The table below lists the outward shift of the neighbours and maximum shift of a host atom of 13 germanium vacancies, calculated with LDA in CP2K.

<table>
<tr><th>crystal</th><th>crystal structure</th><th>defect</th><th>mean outward shift of neighbours (Å)</th><th>max. shift of a host atom (Å)</th></tr>
<tr><td>Ge</td><td>Pm-3m</td><td>Ge vacancy, cell of 31 atoms</td><td>0.1</td><td>0.068</td></tr>
<tr><td>Si3Ge3N8</td><td>R-3m</td><td>Ge vacancy (4-fold site), cell of 27 atoms</td><td>0.2</td><td>0.182</td></tr>
<tr><td>GeBi2Te4</td><td>R3m</td><td>Ge vacancy, cell of 27 atoms</td><td>0.0</td><td>0.190</td></tr>
<tr><td>SiGe</td><td>R3m</td><td>Ge vacancy (next to 1 Ge and 3 Si), +2.4% biaxial strain in the (0001) plane, cell of 31 atoms</td><td>−0.1</td><td>0.246</td></tr>
<tr><td>Ge2Sb2Te5</td><td>P-3m1</td><td>Ge vacancy, cell of 35 atoms</td><td>0.0</td><td>0.288</td></tr>
<tr><td>Si7Ge</td><td>R3m</td><td>Ge vacancy, cell of 31 atoms</td><td>−0.2</td><td>0.292</td></tr>
<tr><td>Ge2As2Te5</td><td>P-3m1</td><td>Ge vacancy, cell of 35 atoms</td><td>0.0</td><td>0.320</td></tr>
<tr><td>Ge4Se3S</td><td>–</td><td>Ge vacancy (next to 2 S and 3 Se), sheet, cell of 31 atoms</td><td>0.1</td><td>0.333</td></tr>
<tr><td>SiGe7</td><td>P3m1</td><td>Ge vacancy (site 3 of 7), cell of 31 atoms</td><td>−0.3</td><td>0.398</td></tr>
<tr><td>SiGe5</td><td>Imm2</td><td>Ge vacancy (next to 3 Ge and 1 Si), cell of 29 atoms</td><td>−0.3</td><td>0.439</td></tr>
<tr><td>Si2Ge</td><td>C2/m</td><td>Ge vacancy, −3% biaxial strain in the (001) plane, cell of 35 atoms</td><td>−0.3</td><td>0.453</td></tr>
<tr><td>Si3Ge</td><td>Pmn2_1</td><td>Ge vacancy, cell of 31 atoms</td><td>−0.4</td><td>0.514</td></tr>
<tr><td>SiGe3</td><td>C2/m</td><td>Ge vacancy (site 3 of 6), cell of 31 atoms</td><td>−0.6</td><td>2.006</td></tr>
</table>

The outward shift of the neighbours mostly falls as the maximum shift of a host atom rises. The Ge vacancy in Ge4Se3S and the Ge vacancy in SiGe go against this: the Ge vacancy in Ge4Se3S has a maximum shift of a host atom of 0.333 Å and the Ge vacancy in SiGe one of 0.246 Å, but the outward shift of the neighbours is 0.1 Å for the Ge vacancy in Ge4Se3S and −0.1 Å for the Ge vacancy in SiGe, so that of the Ge vacancy in Ge4Se3S is larger.